# Table of substitution energy and density of states near the Fermi level for point defects in crystals that contain palladium

The values of substitution energy and density of states near the Fermi level in this table are calculated, not measured. They come from r2SCAN+rVV10 runs in the unnamed plane-wave code for 11 point defects in crystals that contain palladium.

| crystal | crystal structure | defect | substitution energy (eV) | DOS within 0.4 eV of the Fermi level (states/eV per atom) |
|---|---|---|---|---|
| CoPdO2 | R-3m | Al-doped, cell of 28 atoms | -4.63 | 0.16 |
| TaPd3 | I4/mmm | Ti-doped, cell of 36 atoms | -0.67 | 0.37 |
| AlPd | P2_13 | Pt-doped, cell of 32 atoms | -0.43 | 0.26 |
| PdSe2 | Pa-3 | Bi-doped, cell of 24 atoms | -0.15 | 0.52 |
| Y3Pd4 | R-3 | Au-doped, cell of 28 atoms | 0.16 | 0.52 |
| Cu4Pd | C2/m | Ni-doped, cell of 30 atoms | 0.53 | 0.33 |
| NiCuPd4Sn2 | Pmmm | Ag-doped, cell of 32 atoms | 0.53 | 0.40 |
| Au2PdSn3 | R-3c | Ni-doped, cell of 24 atoms | 0.77 | 0.35 |
| Pd2Si | P-62m | Au-doped, cell of 27 atoms | 1.16 | 0.17 |
| V2AuPdS4 | P-3m1 | Mn-doped, cell of 32 atoms | 1.90 | 0.40 |
| Pd2Te2SeS | P3m1 | N-doped, cell of 36 atoms | 3.81 | 0.44 |

These data show no clear trend of substitution energy with density of states near the Fermi level.

Defect energies refer to neutral defects. The reference for added or removed atoms is the pure elements.